Using UPET with PET-OMAD-S+D3(BJ), the bulk modulus, longitudinal speed of sound and transverse speed of sound were computed for 9 crystals that contain silver. The table below summarises the results. No calculation was needed for the mean atomic mass, which was derived from the formula of each crystal.

| crystal | bulk modulus (GPa) | longitudinal speed of sound (km/s) | transverse speed of sound (km/s) | mean atomic mass (u) |
|---|---|---|---|---|
| InCd2AgSe4 (I-42m) | 57 | 3.56 | 1.51 | 95.4 |
| GaAg2BTe4 (I-4) | 61 | 3.62 | 1.68 | 100.8 |
| BaAg2S2 (P-3m1) | 67 | 3.82 | 1.71 | 83.4 |
| CsRbAgSbCl6 (F-43m) | 33 | 3.52 | 1.72 | 66.1 |
| CaMgAlAgS4 (I-4) | 61 | 4.97 | 1.82 | 40.9 |
| GaAg2BTeSe3 (P1) | 60 | 3.71 | 1.82 | 82.6 |
| InAgW2O8 (P2) | 138 | 4.90 | 2.32 | 59.9 |
| Mg2AlAgS4 (I-42m) | 67 | 5.48 | 2.48 | 39.0 |
| AlAgSi2N4 (I-4) | 221 | 8.36 | 4.36 | 30.9 |

The highest bulk modulus in the table was that of AlAgSi2N4 (221 GPa), and the lowest was that of CsRbAgSbCl6 (33 GPa). A higher longitudinal speed of sound was usually found in the crystals whose bulk modulus was higher. Compared with CaMgAlAgS4, BaAg2S2 had a higher bulk modulus, 67 GPa against 61 GPa, and yet a lower longitudinal speed of sound, 3.82 km/s against 4.97 km/s, contrary to the tendency.